# Band gaps for a set of crystals that contain tin

The table below lists the calculated band gaps of 11 crystals that contain tin, obtained with PBE in GPAW. The crystal structures used here had previously been relaxed with LDA. Unlike the other columns, the mean atomic mass comes from the chemical formula, not from the calculations.

\begin{tabular}{lrr}
\hline
crystal & band gap (eV) & mean atomic mass (u) \\
\hline
GeSnO4 (Cmmm) & 1.4 & 43 \\
Si5SnC6 (P3m1) & 0.7 & 28 \\
HfGeSn2N4 (Cm) & 1.1 & 68 \\
ZnSnSb2 (I-42d) & 0.0 & 107 \\
SnC (P3m1) & 1.0 & 65 \\
Mn2Al2SnPb (P4mm) & 0.0 & 82 \\
SnO2 (rutile) & 1.3 & 50 \\
SnSiO4 (C2) & 3.2 & 35 \\
Pt3SnS4 (Pmmm) & 0.0 & 104 \\
TiSnPb2O6 (P4/mmm) & 2.4 & 68 \\
Sn2Pb2Te2SeS (P4/mmm) & 0.0 & 127 \\
\hline
\end{tabular}

As a rule, though not without exceptions, a higher mean atomic mass goes with a smaller band gap in this table. TiSnPb2O6 runs against this trend. Its mean atomic mass is higher than that of Si5SnC6 (68 u against 28 u), yet its band gap is larger (2.4 eV against 0.7 eV). If only the 4 crystals that contain oxygen are taken, the mean band gap is 2.1 eV. Without them it is 0.4 eV.

These calculations say nothing about whether each crystal can be made, and some are known only on paper.